Calculated density of states near the Fermi level, band gap, elastic constant C12 and mean nearest-neighbour distance of crystals that contain scandium

The table below lists the density of states near the Fermi level, band gap, elastic constant C12 and mean nearest-neighbour distance of 6 crystals that contain scandium, as calculated with PBEsol in VASP.

| crystal | structure | DOS within 0.2 eV of the Fermi level (states/eV per atom) | band gap (eV) | C12 (GPa) | mean nearest-neighbour distance (Å) |
|---|---|---|---|---|---|
| ScInCu2 | Heusler | 0.4 | 0.0 | 93.1 | 2.737 |
| ScIr3 | Cu3Au type | 1.0 | 0.0 | 224.8 | 2.757 |
| MgScHC | P4/mmm | 0.1 | 0.0 | 74.6 | 2.154 |
| LiSc2Rh | Heusler | 0.6 | 0.0 | 65.2 | 2.808 |
| ScCu2IN2 | P-6m2 | 0.8 | 0.0 | 95.3 | 2.153 |
| Sc2InBN4 | P4/mmm | 0.1 | 0.0 | 33.0 | 1.841 |

A tendency can be seen for the density of states near the Fermi level to be higher in those crystals whose elastic constant C12 is higher. The tendency does not hold for ScInCu2 and LiSc2Rh. With an elastic constant C12 of 93.1 GPa, ScInCu2 exceeds LiSc2Rh (65.2 GPa) in this respect, but its density of states near the Fermi level of 0.4 states/eV per atom is lower than that of LiSc2Rh, which is 0.6 states/eV per atom. Among the crystals listed, ScIr3 has the highest elastic constant C12, at 224.8 GPa, and Sc2InBN4 the lowest, at 33.0 GPa. Band gaps from PBEsol usually underestimate the measured values.